The following 15 crystals that contain calcium were calculated with PET-OMAD-S in UPET 0.3.1, and the table reports their heat capacity at 300 K, transverse speed of sound and Grüneisen parameter. The mean atomic mass given in the table is derived from the composition alone.

```
crystal                isobaric heat capacity at 300 K (J/(K·mol of atoms))  mean atomic mass (u)  transverse speed of sound (km/s)  Grüneisen parameter at 300 K
CaPb3Te4 (Pm-3m)                                                       25.6                   147                              1.69                          2.10
Ca3TlCd2 (P-3m1)                                                       24.9                    92                              1.95                          1.44
CaPd2 (cubic Laves)                                                    24.4                    84                              2.29                          1.87
CaPd2Ge2 (I4/mmm)                                                      24.6                    80                              2.01                          2.09
SrCa2BiN (P4/mmm)                                                      23.7                    78                              2.91                          1.57
Sr3CaBr2N2 (Pm)                                                        23.9                    61                              2.65                          1.66
CaRh2Si2 (I4/mmm)                                                      22.4                    60                              3.42                          1.50
BaCaS2 (P4/mmm)                                                        24.9                    60                              2.89                          2.31
SrCaW2O8 (I-4)                                                         19.4                    52                              2.23                          1.18
Ca3Ga3Ge2SnH3 (R3)                                                     20.3                    50                              2.57                          1.40
CaMgGe (half-Heusler)                                                  23.9                    46                              2.98                          1.27
SrCa3S4 (Pm-3m)                                                        23.8                    42                              3.57                          1.57
CaBe2As2 (P-3m1)                                                       21.7                    42                              3.44                          1.23
SrCa3O4 (Pm-3m)                                                        22.2                    34                              4.27                          1.70
Ca2MgC3N6 (C2/m)                                                       17.1                    19                              3.08                          1.08
```

The Grüneisen parameter is largest for BaCaS2 and smallest for Ca2MgC3N6, with values of 2.31 and 1.08 respectively. There is a general tendency for the heat capacity at 300 K to increase along with the Grüneisen parameter, with some departures from it. A case that does not fit is the comparison of SrCa3O4 (Grüneisen parameter 1.70, heat capacity at 300 K 22.2 J/(K·mol of atoms)) with Ca3TlCd2 (Grüneisen parameter 1.44, heat capacity at 300 K 24.9 J/(K·mol of atoms)), where the larger Grüneisen parameter is accompanied by a lower heat capacity at 300 K.